## Crystals that contain selenium: formation energy and density of states near the Fermi level

This table contains the formation energy and density of states near the Fermi level of 12 crystals that contain selenium. All values were obtained from calculations with r2SCAN in VASP.

| crystal | structure | formation energy (eV/atom) | DOS within 0.2 eV of the Fermi level (states/eV per atom) |
|---|---|---|---|
| Cd2Ge2Te2SeS | Pmm2 | -0.3081 | 0.01 |
| ZnPb2TeSe2 | I4/mmm | -0.4930 | 0.09 |
| Zn2SeS | P4/nmm | -0.5854 | 0.16 |
| KScPb2Se6 | Amm2 | -0.7846 | 0.17 |
| CdHg2SnSe4 | Pmmm | -0.3316 | 0.19 |
| PtGe2Te2Se | Imm2 | -0.0098 | 0.23 |
| Cu3PSe4 | P-43m | -0.1756 | 0.30 |
| Rh3Si2Se2 | R-3m | -0.2071 | 0.42 |
| Rh3Pb2Se2 | R-3m | -0.3874 | 0.43 |
| Ni6SbSe2 | I4mm | -0.1929 | 0.74 |
| Ag3Se2 | P-42_1m | -0.0741 | 0.87 |
| CsSeN | Amm2 | 0.1797 | 0.89 |

A tendency can be observed for the density of states near the Fermi level to be higher in crystals whose formation energy is higher, though not without exceptions. Compared with KScPb2Se6, Cd2Ge2Te2SeS has the higher formation energy (-0.3081 eV/atom against -0.7846 eV/atom) and nevertheless the lower density of states near the Fermi level (0.01 states/eV per atom against 0.17 states/eV per atom), contrary to the tendency.

It should be borne in mind that these calculations cannot show whether every crystal considered here can be made. Some are known only as hypothetical structures.